Using Quantum ESPRESSO 7.5 and PBE, we obtained the net spin moments per atom of 8 crystals of space group P4/mmm, listed in the table that follows. The crystal structures had been relaxed with PBEsol before these calculations. We include the mean atomic mass for reference. It is obtained from the formula, not computed.

| crystal | mean atomic mass (u) | net moment per atom (μB) |
|---|---|---|
| Mn2Zn3Ni | 61 | 0.00 |
| Al4CoNiRh2 | 54 | 0.02 |
| NiAg | 83 | 0.16 |
| Ba3Fe2SO5 | 58 | 0.76 |
| Ba3Fe2SeO5 | 62 | 0.76 |
| Ba3Fe2TeO5 | 66 | 0.77 |
| Mn3NiN | 48 | 0.93 |
| MgMn3Cd2Te6 | 98 | 1.17 |

Knowing the net spin moment per atom of a crystal in this set says little about its mean atomic mass.